# Crystals of two elements compared by Young's modulus, volume per atom and transverse speed of sound

We calculated the Young's modulus, volume per atom and transverse speed of sound of 17 crystals of two elements. The method was r2SCAN, and the runs were done in GPAW 26.7.0.

```
crystal    structure  Young's modulus (GPa)  volume per atom (Å³)  transverse speed of sound (km/s)
SnS2           I-42d                  21.17                28.607                               1.5
PbCl2       fluorite                  34.84                28.498                               1.5
YZn             R-3m                  64.47                25.142                               2.2
ZrHf            R-3m                 104.80                22.891                               2.0
Si5Sn           P3m1                 138.77                22.381                               4.2
SrPd2    cubic Laves                  92.37                20.333                               2.1
AgAu3     Cu3Au type                  70.37                17.658                               1.2
MgAu       CsCl type                  90.22                17.614                               1.8
LiGa3     Cu3Au type                  66.21                16.164                               2.1
LiGa           Fd-3m                  87.56                14.948                               2.9
BeSe       rock salt                 166.52                14.882                               3.8
NbCu          P4/mmm                 147.90                14.835                               2.5
LiZn           Fd-3m                  73.57                14.245                               2.7
TaFe3          Fm-3m                 179.75                13.074                               2.5
GeC         wurtzite                 384.95                11.945                               5.3
ZnO      zinc blende                 115.16                11.756                               2.7
ZnO        rock salt                 190.01                 9.720                               3.2
```

In the table, SnS2 has the largest volume per atom. That value is 28.607 Å³. At the other end sits ZnO (rock salt), with 9.720 Å³. The volume per atom and the Young's modulus tend to go opposite ways. A larger volume per atom usually comes with a lower Young's modulus. There can be exceptions. Si5Sn and LiZn break the pattern. The volume per atom of Si5Sn is larger: 22.381 Å³ against 14.245 Å³. But its Young's modulus is higher: 138.77 GPa against 73.57 GPa.